**Table of density of states near the Fermi level and surface energy for films with (110) faces**

For 13 films with (110) faces, the density of states near the Fermi level and surface energy were calculated with PBE in VASP and are given below.

\begin{tabular}{lrrrr}
\hline
crystal & crystal structure & film & DOS within 0.2 eV of the Fermi level (states/eV per atom) & surface energy (J/m²) \\
\hline
LiGa2Ru(110) & Heusler & 4.3 Å & 0.58 & 0.91 \\
Fe4Co(110) & I4/m & 9.0 Å & 0.77 & 2.54 \\
In(110) & bcc & 8.1 Å & 0.54 & 0.28 \\
BaMg2N2(110) & P2/m & 10.7 Å & 0.09 & -0.23 \\
AlPd(110) & CsCl type & 10.9 Å & 0.36 & 1.16 \\
Ni3Sn4(110) & C2/m & 7.7 Å & 0.67 & 1.01 \\
TiCo(110) & CsCl type & 4.2 Å & 0.94 & 1.79 \\
CoMoSi(110) & half-Heusler & 5.9 Å & 0.62 & 1.99 \\
V(110) & bcc & 8.5 Å & 1.63 & 2.36 \\
NiPt(110) & P4/mmm & 15.4 Å & 1.53 & 2.02 \\
Pd4Pt2Si2Ge(110) & Amm2 & 5.2 Å & 0.46 & 1.32 \\
VB(110) & rock salt & 7.6 Å & 0.77 & 3.89 \\
ZnRuB4(110) & Pmm2 & 7.3 Å & 0.27 & 0.85 \\
\hline
\end{tabular}

The density of states near the Fermi level follows the surface energy in most cases: a higher surface energy, a higher density of states near the Fermi level. VB(110) and NiPt(110) do not follow this: VB(110) has the higher surface energy (3.89 J/m² against 2.02 J/m²), but its density of states near the Fermi level is lower (0.77 states/eV per atom against 1.53 states/eV per atom). CoMoSi(110) and NiPt(110) have nearly the same surface energy (1.99 J/m² and 2.02 J/m²) but clearly different densities of states near the Fermi level (0.62 states/eV per atom and 1.53 states/eV per atom). In the table, BaMg2N2(110) has the lowest surface energy, -0.23 J/m², and VB(110) the highest, 3.89 J/m².